The table holds calculated band gaps. It covers 7 crystals of space group Fm-3m that contain oxygen. The method is r2SCAN, and the program is Quantum ESPRESSO. The crystal structures were relaxed with PBE before these calculations. The column of mean atomic mass comes from the chemical formula alone.

```
crystal    mean atomic mass (u)  band gap (eV)
Ba2TiRuO6                  52.0          0.000
Ba2TaRuO6                  65.3          0.000
Ba2LiReO6                  56.4          2.204
BaSrTi2O6                  41.7          2.271
Ba2ZrTiO6                  51.0          2.829
Sr2ZrTiO6                  41.0          2.961
Sr2HfTiO6                  49.8          2.970
```

The 3 crystals that contain strontium have a mean band gap of 2.734 eV. The others have a mean of 1.258 eV. Crystals with a higher mean atomic mass mostly have a smaller band gap. Compare Ba2LiReO6 with Ba2TiRuO6. The mean atomic mass of Ba2LiReO6, 56.4 u, is higher than the 52.0 u of Ba2TiRuO6. The band gap of Ba2LiReO6, 2.204 eV, is larger than the 0.000 eV of Ba2TiRuO6. This goes against the tendency.